Here we compare 9 single layers. For each, the table gives the electron affinity, minimum direct gap and ionisation energy. These were calculated with PBE+D3, using GPAW. The crystal structures were relaxed beforehand with PBE+D3(BJ).

| crystal | electron affinity (eV) | minimum direct gap (eV) | ionisation energy (eV) |
|---|---|---|---|
| CuTe2Cl | 4.00 | 0.894 | 4.69 |
| As2Te3 | 4.05 | 0.865 | 4.70 |
| ZnCdBr4 | 3.49 | 3.557 | 7.04 |
| SiP | 3.62 | 2.030 | 5.59 |
| AuBr | 2.96 | 2.158 | 5.12 |
| CuAgI2 | 3.24 | 1.753 | 5.00 |
| CdHgCl4 | 4.84 | 2.847 | 7.68 |
| As2O3 | 1.46 | 4.347 | 5.70 |
| MgZnCl4 | 3.32 | 4.646 | 7.90 |

The minimum direct gap is largest for MgZnCl4 (4.646 eV). It is smallest for As2Te3 (0.865 eV). A higher ionisation energy usually means a larger minimum direct gap in this table. The link is a tendency, not an exact one.

An exception appears with CdHgCl4 and As2O3. Of the two, CdHgCl4 has the higher ionisation energy: 7.68 eV versus 5.70 eV. Its minimum direct gap, however, is smaller: 2.847 eV versus 4.347 eV. The ionisation energy of SiP is 5.59 eV, and that of As2O3 is 5.70 eV. These are close. The minimum direct gap is not: 2.030 eV for SiP, 4.347 eV for As2O3.